### Table: band gap, formation energy and mean nearest-neighbour distance of crystals of 5 elements

Below are 20 crystals of 5 elements. Their band gap, formation energy and mean nearest-neighbour distance come from calculations with PBEsol, run in VASP.

| crystal | structure | band gap (eV) | formation energy (eV/atom) | mean nearest-neighbour distance (Å) |
|---|---|---|---|---|
| GeSnSb2Te3Se2 | Cm | 0.00 | -0.163 | 2.811 |
| Zn2Hg2As2BrCl | P3m1 | 0.00 | -0.269 | 2.502 |
| AlGa2InSbAs3 | Pmm2 | 0.00 | -0.238 | 2.508 |
| ZnHg3TeSe2S | Amm2 | 0.00 | -0.233 | 2.566 |
| AlIn2BSb2As2 | Amm2 | 0.00 | 0.111 | 2.416 |
| BaSrHf2Ag4Bi4 | R3m | 0.00 | -0.130 | 2.901 |
| TiSn3Te3SeS4 | Cm | 0.00 | -0.463 | 2.588 |
| Cr3Ag2TeSe5S | P31m | 0.00 | -0.319 | 2.422 |
| LaYCo4Au4As4 | Pm | 0.00 | -0.356 | 2.497 |
| Mg4Cr4P4BrCl3 | Imm2 | 0.00 | -0.343 | 2.410 |
| Al2GaInSb2As2 | Pmm2 | 0.17 | -0.183 | 2.550 |
| AlGa2In3As3P3 | Cm | 0.19 | -0.246 | 2.469 |
| Al2Ga2SbAsP2 | Pm | 0.25 | -0.305 | 2.411 |
| Rb2Zr2Au2PN3 | Fmm2 | 0.56 | -0.550 | 2.223 |
| Sc4AlGa2InN8 | Cm | 0.82 | -1.194 | 2.145 |
| Sc4AlGaIn2N8 | Cm | 0.96 | -1.145 | 2.177 |
| Sc2Al3GaIn2N8 | C2/m | 1.97 | -0.932 | 2.118 |
| MgZnSiGeO6 | R3 | 3.58 | -2.274 | 1.849 |
| BaLi2MgAs2O8 | P-3 | 3.81 | -2.141 | 1.858 |
| SrCa3Hf2Sn2O12 | P-4 | 4.16 | -2.903 | 2.133 |

Of all the crystals here, BaSrHf2Ag4Bi4 has the largest mean nearest-neighbour distance, with 2.901 Å. The smallest mean nearest-neighbour distance is found for MgZnSiGeO6, with 1.849 Å. On the whole, a larger mean nearest-neighbour distance goes with a smaller band gap in this table. A few crystals may not follow this. Not every pair fits. Compare Al2GaInSb2As2 (mean nearest-neighbour distance 2.550 Å, band gap 0.17 eV) with AlIn2BSb2As2 (mean nearest-neighbour distance 2.416 Å, band gap 0.00 eV). The mean nearest-neighbour distance is larger for Al2GaInSb2As2, and yet the band gap is larger. Sc4AlGa2InN8 has a mean nearest-neighbour distance of 2.145 Å and SrCa3Hf2Sn2O12 one of 2.133 Å, so the two are nearly equal in this respect. Their band gap tells a different story: 0.82 eV for Sc4AlGa2InN8, 4.16 eV for SrCa3Hf2Sn2O12.